**Density, density of states near the Fermi level, formation energy and volume per atom of crystals of four elements**

We consider 9 crystals of four elements. Their density, density of states near the Fermi level, formation energy and volume per atom were calculated at the revPBE level with SIESTA 5.4.2 and are listed in the table.

```
crystal             density (g/cm³)  DOS within 0.2 eV of the Fermi level (states/eV per atom)  formation energy (eV/atom)  volume per atom (Å³)
TiTaNb2N4 (R3m)               9.158                                                      0.458                      -1.228                10.667
SrYCo4C4 (F222)               6.434                                                      0.723                      -0.069                11.880
TiAlCoNi (Pmmm)               6.197                                                      0.887                      -0.493                12.894
TiAlCoCu (Pmmm)               6.096                                                      0.815                      -0.295                13.437
TaWSiN (Pmm2)                12.485                                                      0.390                      -0.185                13.529
Ni2PtRuSi4 (Pm)               7.990                                                      0.349                      -0.531                13.661
In2Ni3Cu2Ag (Pmm2)            9.028                                                      0.633                       0.051                14.730
NiPdPt2Si4 (Pm)               9.380                                                      0.312                      -0.556                14.774
NiPdSiGe (Pmn2_1)             7.461                                                      0.334                      -0.347                14.791
```

A higher density of states near the Fermi level is mostly accompanied by a smaller volume per atom in this set, though not in every case. Compared with TiTaNb2N4, TiAlCoCu has a higher density of states near the Fermi level (0.815 states/eV per atom versus 0.458 states/eV per atom) but a volume per atom that is larger (13.437 Å³ versus 10.667 Å³), contrary to the general tendency. Taking only the 5 crystals that contain nickel, the mean volume per atom comes to 14.170 Å³. Over all other entries it is 12.378 Å³. The volume per atom ranges from 10.667 Å³ for TiTaNb2N4 to 14.791 Å³ for NiPdSiGe.